We calculate the minimum direct gaps of 10 crystals of three elements with HSE06, using VASP, and collect the values in the table below. Before these calculations, we relax all crystal structures with PBEsol. Unlike the other columns, the mean atomic mass requires no calculation beyond the formula.

```
crystal   structure  mean atomic mass (u)  minimum direct gap (eV)
Zn3CdTe4      P-43m                   102                      2.0
Cs2SiSe3       C2/m                    88                      3.3
CuBTe2        I-42d                    82                      1.9
BaHgF4         R-3m                    69                      4.4
Al3SbP2       I-4m2                    44                      1.9
AlGa2N3       P-3m1                    35                      4.1
HfSi5N8          Pm                    31                      4.4
LiCoO2       P6_3mc                    24                      4.3
ScAl5N6          R3                    22                      5.3
SiCO4         F-43m                    17                      7.6
```

For the 3 crystals that contain silicon, the mean minimum direct gap comes to 5.1 eV. The remaining crystals average 3.4 eV. Ranking the crystals by minimum direct gap and by mean atomic mass gives broadly opposite orders, with a larger minimum direct gap usually meaning a lower mean atomic mass. Cs2SiSe3 departs from this tendency: its minimum direct gap is larger than that of Al3SbP2 (3.3 eV against 1.9 eV), yet its mean atomic mass is higher (88 u against 44 u).